Each row is one of 9 films with (001) faces, with its ionisation energy and band gap as calculated with revTPSS in VASP. Before any of these calculations, the crystal structures had been relaxed with PBE, which is another method.

| crystal | crystal structure | film | ionisation energy (eV) | band gap (eV) |
|---|---|---|---|---|
| ZrTiO4(001) | P2_1 | 10.3 Å | 4.2 | 2.760 |
| MgO(001) | Pm-3n | 9.4 Å | 4.3 | 0.863 |
| Si3Ge(001) | Cmcm | 7.8 Å, H-capped | 4.8 | 1.229 |
| Lu2Sc2SeO5(001) | – | 12 Å, Se at the surface | 4.9 | 0.527 |
| AlBiO3(001) | C2/m | 13.5 Å | 5.1 | 1.661 |
| LuScO3(001) | – | 12 Å, O at the surface | 6.1 | 4.054 |
| LiAlO2(001) | P4_12_12 | 9.4 Å | 6.3 | 3.933 |
| MgF2(001) | rutile | 7.7 Å | 7.8 | 6.239 |
| TiGe2O6(001) | C2 | 5.9 Å | 7.9 | 3.008 |

Nothing in the table has a band gap above that of MgF2(001), 6.239 eV, or below that of Lu2Sc2SeO5(001), 0.527 eV. There's a trend here: go to a larger band gap and the ionisation energy tends to be higher too. Not every pair fits. With 2.760 eV, ZrTiO4(001) has a larger band gap than Lu2Sc2SeO5(001) (0.527 eV), and still its ionisation energy of 4.2 eV is lower than that of Lu2Sc2SeO5(001), 4.9 eV.